Computed band gap, mean nearest-neighbour distance and density of selected crystals of space group I-42m that contain oxygen

The band gap, mean nearest-neighbour distance and density in this table were calculated for 9 crystals of space group I-42m that contain oxygen with PBEsol. The calculations were run in Quantum ESPRESSO. The column for mean atomic mass needs no calculation, since it follows from the chemical formula.

```
crystal,band gap (eV),mean atomic mass (u),mean nearest-neighbour distance (Å),density (g/cm³)
K3VO4,3.8,29,2.0570,2.44
KLaTi2O6,2.0,37,2.0785,5.24
ZrNb2GeO8,0.0,40,1.9288,6.33
SrCaRu2O6,0.0,43,2.0665,6.11
KTi2BiO6,2.2,44,2.0725,6.28
ZrAl2PbO6,1.9,45,1.9927,7.25
KLaZr2O6,3.7,46,2.1911,5.55
KLaHf2O6,4.2,63,2.1788,7.78
BaRu2PbO6,0.0,64,2.1186,8.60
```

The density is highest for BaRu2PbO6 and lowest for K3VO4, with values of 8.60 g/cm³ and 2.44 g/cm³. Crystals with a higher density mostly also have a higher mean atomic mass. Not every pair follows the pattern. For ZrNb2GeO8 and KLaZr2O6, the densities are 6.33 g/cm³ and 5.55 g/cm³, so ZrNb2GeO8 has the higher density, yet the mean atomic masses are 40 u and 46 u, and the mean atomic mass of ZrNb2GeO8 is the lower one. The lower density of KLaZr2O6 compared with ZrNb2GeO8 comes from its volume per atom, 13.7 Å³ against 10.4 Å³. This outweighs the heavier atoms of KLaZr2O6, since density is simply mean atomic mass over volume per atom. The series KLaTi2O6 5.24 g/cm³, KLaZr2O6 5.55 g/cm³, KLaHf2O6 7.78 g/cm³ replaces one element by the next heavier one in its group, and the density increases each time. Averaged over the 5 crystals that contain potassium, the density is 5.46 g/cm³, compared with 7.07 g/cm³ for the rest.